For 19 crystals of space group C222, the table gives the Young's modulus, longitudinal speed of sound and Debye temperature as calculated with PET-OMat-S in UPET 0.3.1.

| crystal | Young's modulus (GPa) | longitudinal speed of sound (km/s) | elastic Debye temperature (K) |
|---|---|---|---|
| Si11Ge | 110.38 | 6.7 | 470.14 |
| Mg3Te2Se | 43.77 | 4.0 | 222.71 |
| Hf3NbSi8 | 242.86 | 6.1 | 479.71 |
| Hf3WO8 | 113.89 | 5.3 | 308.64 |
| Hf3VSi8 | 233.64 | 6.1 | 478.90 |
| Ti2VMoSi8 | 297.30 | 8.4 | 702.73 |
| ZnBeCd3Te4Se | 49.04 | 3.5 | 197.97 |
| Ti2NbGe6 | 192.04 | 5.6 | 431.23 |
| Si11Sn | 79.34 | 6.0 | 376.00 |
| W2MoSi6 | 318.56 | 6.6 | 534.54 |
| Nb2CrSi6 | 295.82 | 7.9 | 649.24 |
| Al4GaInAs6 | 91.16 | 5.1 | 335.13 |
| Hf3TaSi8 | 243.64 | 5.8 | 456.67 |
| TaV2Ge6 | 220.28 | 5.5 | 426.38 |
| HfTiNb2Ge8 | 203.83 | 5.4 | 409.51 |
| NiCu2Ir2Ru3 | 265.64 | 5.2 | 382.28 |
| HfTa2Si6 | 278.64 | 6.1 | 484.15 |
| MgZnCd3Te4Se | 39.22 | 3.4 | 177.13 |
| ZrHfTi2Si8 | 219.71 | 6.9 | 546.35 |

Of the crystals in the table, Ti2VMoSi8 has the highest Debye temperature, 702.73 K, and MgZnCd3Te4Se the lowest Debye temperature, 177.13 K. Crystals with a higher longitudinal speed of sound tend to have a higher Debye temperature as well, though not without exception.

Si11Ge and HfTa2Si6 depart from this pattern. The longitudinal speed of sound is higher for Si11Ge (6.7 km/s) than for HfTa2Si6 (6.1 km/s), yet the Debye temperature of Si11Ge, at 470.14 K, is lower than the 484.15 K found for HfTa2Si6. Likewise, Si11Sn has the higher longitudinal speed of sound when compared with TaV2Ge6 (6.0 km/s against 5.5 km/s), but the Debye temperature of Si11Sn, 376.00 K, is lower than that of TaV2Ge6, 426.38 K.